Table of density and volume per atom: crystals of space group C2/m that contain germanium

For 16 crystals of space group C2/m that contain germanium we calculated the density and volume per atom with MACE-MPA-0 in MACE 0.3.16. The values are set out in the following table. The mean atomic mass is not a calculated result: it follows directly from the chemical formula. It should be borne in mind that some of these crystals exist only on paper, and the calculations do not establish whether all of them can be made.

\begin{tabular}{lrrr}
\hline
crystal & mean atomic mass (u) & density (g/cm³) & volume per atom (Å³) \\
\hline
Mg2Zn2SiGeS8 & 38.33 & 3.271 & 19.5 \\
SiGe & 50.36 & 3.847 & 21.7 \\
MgZnGeO4 & 32.33 & 4.647 & 11.6 \\
SiGe4 & 63.72 & 4.672 & 22.6 \\
ZrGeO4 & 37.98 & 4.684 & 13.5 \\
SiGe3O8 & 31.16 & 5.579 & 9.3 \\
SiGe2SnO8 & 35.00 & 5.861 & 9.9 \\
Ge2N2O & 37.85 & 5.872 & 10.7 \\
Ge3SnTe2Se2 & 93.72 & 5.994 & 26.0 \\
GeSnSb4Te8 & 121.37 & 6.453 & 31.2 \\
ZrHfGe2O8 & 45.25 & 6.609 & 11.4 \\
Co3PdGe4 & 71.72 & 8.560 & 13.9 \\
TaWSi2Ge2 & 94.37 & 10.505 & 14.9 \\
W3Si4Ge2 & 89.90 & 10.604 & 14.1 \\
Pt5Si3Ge2 & 120.49 & 12.145 & 16.5 \\
Pt4SiGe & 146.84 & 15.424 & 15.8 \\
\hline
\end{tabular}

GeSnSb4Te8 shows the largest volume per atom in the table, at 31.2 Å³, whilst SiGe3O8 shows the smallest, at 9.3 Å³. A larger volume per atom tends to go with a higher mean atomic mass, although not in every case.

Mg2Zn2SiGeS8 and Co3PdGe4 are an exception: the volume per atom of Mg2Zn2SiGeS8 is larger (19.5 Å³ against 13.9 Å³), but its mean atomic mass of 38.33 u is lower than that of Co3PdGe4 (71.72 u). Splitting the table, the 6 crystals that contain oxygen give a mean volume per atom of 11.1 Å³ and the others 19.6 Å³.